Formation energy, mean nearest-neighbour distance, band gap and density of crystals of four elements, calculated values

The table below gives the formation energy, mean nearest-neighbour distance, band gap and density of 20 crystals of four elements, as calculated with PBEsol in VASP 6.6.1.

```
crystal	structure	formation energy (eV/atom)	mean nearest-neighbour distance (Å)	band gap (eV)	density (g/cm³)
Cd2MoSiO7	Cm	-1.944	1.80	2.280	5.1
Ba2Al2HgO6	R-3m	-2.184	1.95	0.937	5.7
Hf2TaSi3C6	P3m1	-0.077	1.97	0.000	7.6
Cs2PO3F	Pnma	-2.482	1.98	4.604	4.2
ScNbPb2O6	Amm2	-2.390	2.03	2.655	7.8
La2MgTiO6	P2_1/c	-3.397	2.05	3.237	6.2
NaLiTa2O6	Cmmm	-2.707	2.07	2.293	7.0
KNa2AlF6	Fm-3m	-3.006	2.11	5.319	2.5
Ta3W3C2N	P3	-0.480	2.11	0.000	16.3
Al2Ni2CuPt	P-4m2	-0.176	2.42	0.000	7.9
AlIn2As2P5	R3m	-0.021	2.42	0.000	4.1
SrHf2PbS6	Amm2	-1.454	2.57	0.925	6.1
ZnTl2GeSe4	I-42m	-0.412	2.61	0.217	7.1
CdBiS2I	C2/m	-0.543	2.66	1.504	6.5
Li4HgRh2Pb	R3m	-0.258	2.67	0.000	8.6
Ti2TaAl8W	Imm2	-0.270	2.68	0.000	6.1
CdSnSeS	P3m1	-0.466	2.81	0.000	6.2
YGaIn2Te6	P-6m2	-0.284	2.88	0.000	5.6
BaPb3Se2S2	R-3m	-0.889	3.04	0.715	7.1
LaYScTl9	P3m1	-0.285	3.22	0.000	11.3
```

Of the crystals listed, 6 contain oxygen. Their mean band gap is 2.668 eV, compared with 0.620 eV for the others. As a rule, the band gap and the formation energy move in opposite directions in this table, although individual crystals may depart from this. The tendency does not hold for ZnTl2GeSe4 and Ta3W3C2N. With a band gap of 0.217 eV, ZnTl2GeSe4 lies above Ta3W3C2N at 0.000 eV, yet the formation energy of ZnTl2GeSe4 is higher, with −0.412 eV/atom against −0.480 eV/atom.

Calculations of this kind do not show whether all of these crystals can be made, and some of them exist only on paper.